### Point defects in crystals that contain nitrogen: change in volume per atom and distance to the site's neighbours

Here the change in volume per atom and distance to the site's neighbours of 8 point defects in crystals that contain nitrogen are shown. Each value was calculated in VASP, with PBEsol as the method.

| crystal | crystal structure | defect | change in volume (%) | mean distance to neighbours (Å) |
|---|---|---|---|---|
| Sc3In2N5 | R-3m | 20% C | 2.25 | 2.34 |
| GaIn2N3 | P3m1 | Zn-doped, cell of 24 atoms | -2.50 | 2.03 |
| Sc2AlN3 | P-3m1 | 8.33% Si | 7.12 | 2.39 |
| Ge3Sn3N8 | Pm | 12.5% C | 2.53 | 2.04 |
| HfN | rock salt | Zn-doped, cell of 32 atoms | -0.47 | 2.23 |
| AlN | zinc blende | 12.5% Ge | 1.22 | 1.91 |
| ZrN | rock salt | 25% B | 4.41 | 2.31 |
| Ga2In3N5 | R3m | S-doped, cell of 30 atoms | 4.14 | 2.47 |

The largest change in volume per atom in the table is found for Sc2AlN3 with 8.33% Si (7.12 %), and the smallest change in volume per atom for Zn-doped GaIn2N3 (-2.50 %). In general, the distance to the site's neighbours tends to be larger where the change in volume per atom is larger. This is a tendency, not a strict rule. Not all crystals follow the trend, as Sc2AlN3 with 8.33% Si and S-doped Ga2In3N5 show. The change in volume per atom is larger for Sc2AlN3 with 8.33% Si (7.12 % versus 4.14 %), but the distance to the site's neighbours of Sc2AlN3 with 8.33% Si, 2.39 Å, is smaller than that of S-doped Ga2In3N5, 2.47 Å.